This table gives maximum atomic spin moments for 15 crystals of space group R-3m. None of these values are measured. They come from WC calculations carried out in GPAW. Before these calculations, the structures were relaxed with a different method, PBEsol. Unlike the other columns, the mean atomic mass follows from the chemical formula and needs no calculation.

```
crystal     mean atomic mass (u)  max. spin moment of an atom (μB)
CsMnCl3                     58.8                              4.32
MnO                         35.5                              4.16
MnGa2Pt4Re                 145.1                              3.51
MnZnTe2                     93.9                              3.49
Y2Fe17C3                    52.9                              2.39
CoO                         37.5                              2.30
Fe6AuSn4                    91.5                              2.13
Fe6AgSn4                    83.4                              2.10
CoNiPt4Ru2                 137.5                              1.65
CoNi                        58.8                              1.63
CsNiCl3                     59.6                              1.48
AlCo4Ni2Pt                  71.9                              1.40
Ta7Fe6                     123.2                              1.18
Nb7Fe6                      75.8                              1.09
LiNiO2                      24.4                              0.77
```

Sorting the table by mean atomic mass does not bring the maximum atomic spin moment into any recognizable order. These results do not establish that every crystal listed can be made. Some exist only as computed structures.